For 12 single layers that contain bromine, the band gap, mean nearest-neighbour distance and maximum atomic spin moment were calculated with PBEsol using Quantum ESPRESSO. The results are tabulated below.

```
crystal       band gap (eV)  mean nearest-neighbour distance (Å)  max. spin moment of an atom (μB)
Cr2Br3Cl3              1.55                                 2.38                             2.659
CrSBr                  0.43                                 2.40                             2.677
VFeBr6                 0.00                                 2.49                             3.618
VBr3                   0.00                                 2.50                             1.784
CoNiBr4                0.00                                 2.51                             2.427
NbVAs2Br2              0.00                                 2.51                             0.602
TaNbV2As4Br4           0.00                                 2.52                             0.641
TaVAs2Br2              0.00                                 2.52                             0.683
CoPdBr4                0.00                                 2.53                             2.346
CoBr2                  0.00                                 2.53                             2.429
MnCoBr4                0.00                                 2.57                             4.281
FeBr2                  0.00                                 2.57                             3.453
```

The table showed a tendency for the mean nearest-neighbour distance to be smaller in crystals whose band gap was larger.